**Results for crystals that contain gallium: effective electron mass and band gap**

The table lists the effective electron mass and band gap of 6 crystals that contain gallium, which we calculate with PBE+D3 in VASP. We first relax all structures with PBE and then run the calculations on them.

| crystal | electron mass (mₑ) | band gap (eV) |
|---|---|---|
| Al4GaBN6 (Cm) | 0.32 | 3.7 |
| Al3GaIn4O12 (R3) | 0.24 | 2.1 |
| AlGa3In4O12 (R3) | 0.19 | 1.7 |
| AlGaCu2S4 (I-4) | 0.18 | 1.1 |
| AlGa3In2N6 (Pm) | 0.10 | 0.5 |
| AlGa2In2P5 (R3m) | 0.09 | 0.8 |

The effective electron mass and the band gap tend to move together: where the effective electron mass is larger, the band gap is usually larger too. A comparison of AlGa3In2N6 and AlGa2In2P5 runs against this tendency. AlGa3In2N6 has the larger effective electron mass of the two (0.10 mₑ against 0.09 mₑ), while its band gap (0.5 eV) is smaller than that of AlGa2In2P5 (0.8 eV).

Calculated with PBE+D3, band gaps usually fall short of the measured values. The protocol does not test whether every crystal here can be made. Some are known only from calculations.